On the band gap and electron affinity of single layers that contain sulfur

In the table that follows, 13 single layers that contain sulfur are listed together with their band gap and electron affinity, as calculated with PBE in VASP.

```
crystal,band gap (eV),electron affinity (eV)
In3Se2S,1.47,4.57
Zr2TiSe2S4,0.42,5.40
Al4Ga2Se3S3,2.10,3.85
Sb4Te2Se3S,0.46,4.71
PtSn3S8,1.58,4.90
NbCoS4,0.00,5.23
Sb4SeS5,0.63,5.21
VSeS,0.00,5.58
ZrMoS4,0.00,6.15
BiAsS3,1.04,5.14
ZrHfS4,1.19,5.24
Ge2Sb2S5,0.65,4.92
Hf4PtSe2S8,0.96,4.93
```

The band gap tends to be smaller where the electron affinity is larger. Comparison of ZrHfS4 with Sb4Te2Se3S shows a departure from this pattern. The electron affinity of ZrHfS4 is larger (5.24 eV compared with 4.71 eV), whereas its band gap is larger (1.19 eV compared with 0.46 eV). The comparison of PtSn3S8 with Ge2Sb2S5 is instructive. With an electron affinity of 4.90 eV and 4.92 eV, respectively, the two are almost alike in this respect, but their band gaps of 1.58 eV and 0.65 eV are clearly distinct.